# Crystals of space group P-6m2: density and mean nearest-neighbour distance

Below are 7 crystals of space group P-6m2. Their density and mean nearest-neighbour distance were calculated using PBE+D3 as implemented in GPAW. The mean atomic mass is not a calculated result but follows from the formula.

| crystal | density (g/cm³) | mean nearest-neighbour distance (Å) | mean atomic mass (u) |
|---|---|---|---|
| GaInSe2 | 5.2 | 2.5619 | 85.6 |
| B2PN | 2.2 | 1.6850 | 16.7 |
| GaInTe2 | 5.5 | 2.6962 | 109.9 |
| AlBN2 | 2.2 | 1.6622 | 16.5 |
| GaInSeS | 4.8 | 2.5173 | 73.9 |
| GaInS2 | 4.2 | 2.4510 | 62.2 |
| InSe | 5.4 | 2.6620 | 96.9 |

Sorted by mean atomic mass, the crystals fall in exactly the same order as when sorted by mean nearest-neighbour distance. Of these crystals, GaInTe2 has the largest mean nearest-neighbour distance, at 2.6962 Å, whilst AlBN2 has the smallest mean nearest-neighbour distance, at 1.6622 Å.